**Table of density of states near the Fermi level and volume per atom for a set of crystals of space group P-6m2**

For 10 crystals of space group P-6m2, the density of states near the Fermi level and volume per atom have been calculated with r2SCAN, using VASP. The results are collected in the table below.

```
crystal    DOS within 0.2 eV of the Fermi level (states/eV per atom)  volume per atom (Å³)
Ni4PtGe                                                          1.2                12.064
Ti4AlCoN2                                                        0.7                12.314
Cu4As2Se                                                         0.6                18.355
HfNbC2                                                           0.5                11.766
Nb2MoN3                                                          0.4                10.614
Cd2AsCl                                                          0.2                24.204
Cd2AsBr                                                          0.2                25.443
Ga2CdSnO6                                                        0.1                12.744
Cd4As2Se                                                         0.1                29.562
Cd4P2Se                                                          0.0                27.804
```

Where the volume per atom is larger, the density of states near the Fermi level is usually lower. This does not hold for Ti4AlCoN2 and Nb2MoN3. The volume per atom is 12.314 Å³ for Ti4AlCoN2 and 10.614 Å³ for Nb2MoN3, while the density of states near the Fermi level is 0.7 states/eV per atom and 0.4 states/eV per atom, so the density of states near the Fermi level of Ti4AlCoN2 is higher. Another exception concerns Cd2AsCl and Ga2CdSnO6. With a volume per atom of 24.204 Å³, Cd2AsCl exceeds Ga2CdSnO6 (12.744 Å³) in this respect, but its density of states near the Fermi level (0.2 states/eV per atom) is higher than that of Ga2CdSnO6 (0.1 states/eV per atom). Among all entries, the volume per atom is largest for Cd4As2Se, with 29.562 Å³, and smallest for Nb2MoN3, with 10.614 Å³. A distinction can be drawn between the 5 crystals that contain cadmium, with a mean volume per atom of 23.951 Å³, and the rest, with 13.023 Å³.